### Calculated minimum direct gaps of crystals of three elements

We calculated the minimum direct gaps of 6 crystals of three elements. The method was PBEsol, and the program was Quantum ESPRESSO 7.5. We did not relax the structures again. They had been relaxed with PBE before. Note one point about the mean atomic mass. It is taken from the formula, not calculated.

| crystal | structure | minimum direct gap (eV) | mean atomic mass (u) |
|---|---|---|---|
| KIO4 | I4_1/a | 2.365 | 38 |
| CsSrBr3 | Pnma | 4.391 | 92 |
| CaZnO2 | P-6m2 | 1.051 | 34 |
| YAl3N4 | Cm | 2.876 | 28 |
| Li2SnF6 | P-31m | 4.954 | 27 |
| LiCuS | P6_3/mmc | 0.709 | 34 |

For these crystals, the minimum direct gap and the mean atomic mass do not seem to be related. Of all crystals here, Li2SnF6 has the largest minimum direct gap. Its value is 4.954 eV. The smallest minimum direct gap belongs to LiCuS, with 0.709 eV.